The table lists net spin moment per atom, degree of spin polarisation near the Fermi level and density of states near the Fermi level for 9 crystals of space group P4/mmm, calculated with TPSS in VASP 6.6.1. Structural relaxation was performed separately, with PBE. Mean atomic masses are obtained from the formulas, not from the calculations.

| crystal | net moment per atom (μB) | degree of spin polarisation (%) | DOS within 0.2 eV of the Fermi level (states/eV per atom) | mean atomic mass (u) |
|---|---|---|---|---|
| Mn2GaFeC | 0.906 | 21.62 | 0.9 | 49 |
| Mn6GaInC2 | 0.976 | 42.69 | 0.7 | 54 |
| TaCo6Mo | 0.252 | 3.77 | 0.7 | 79 |
| FeNi | 1.641 | 48.12 | 0.6 | 57 |
| LaYFe2O6 | 0.575 | 64.23 | 0.5 | 44 |
| TiRuPb2O6 | 0.144 | 13.61 | 0.3 | 66 |
| La2AlFeO6 | 0.230 | 57.44 | 0.3 | 46 |
| TiNbPb2O6 | 0.031 | 7.22 | 0.3 | 65 |
| La2AlRuO6 | 0.097 | 57.68 | 0.2 | 50 |

Crystals with a higher degree of spin polarisation near the Fermi level mostly have a lower mean atomic mass. FeNi and Mn2GaFeC deviate from this tendency. FeNi has the higher degree of spin polarisation near the Fermi level of the two (48.12 % against 21.62 %), yet its mean atomic mass is higher than that of Mn2GaFeC (57 u against 49 u). Of the crystals in the table, 3 contain lanthanum. Their mean degree of spin polarisation near the Fermi level is 59.78 %, compared with 22.84 % for the others.

Synthesizability is outside the scope of these calculations, and some of the crystals exist only on paper.